My calculations with r2SCAN in VASP 6.6.1 gave the maximum shift of a host atom and density of states near the Fermi level of the 9 point defects in crystals that contain lanthanum shown in the table.

| crystal | crystal structure | defect | max. shift of a host atom (Å) | DOS within 0.4 eV of the Fermi level (states/eV per atom) |
|---|---|---|---|---|
| LaFeSi | P4/nmm | La vacancy, cell of 23 atoms | 0.053 | 0.769 |
| LaMgNi4 | F-43m | Mg-on-Ni antisite, cell of 24 atoms | 0.084 | 0.704 |
| LaTlHg2 | Heusler | Tl-on-La antisite, cell of 32 atoms | 0.085 | 0.425 |
| LaAl3Pd2 | P6/mmm | Pd-on-Al antisite, cell of 36 atoms | 0.129 | 0.488 |
| LaIrSi3 | I4mm | Ir-on-La antisite, cell of 25 atoms | 0.155 | 0.292 |
| La3InN | Pm-3m | La vacancy, cell of 39 atoms | 0.205 | 0.528 |
| La3In | Cu3Au type | La vacancy, cell of 31 atoms | 0.296 | 1.176 |
| LaSe | rock salt | La interstitial, cell of 33 atoms | 0.361 | 0.587 |
| LaPt5 | P6/mmm | Pt interstitial, cell of 37 atoms | 0.461 | 0.630 |

I also checked whether the density of states near the Fermi level depends on the maximum shift of a host atom, but the values in the table show no clear link. The maximum shift of a host atom ranges from 0.053 Å for the La vacancy in LaFeSi to 0.461 Å for the Pt interstitial in LaPt5.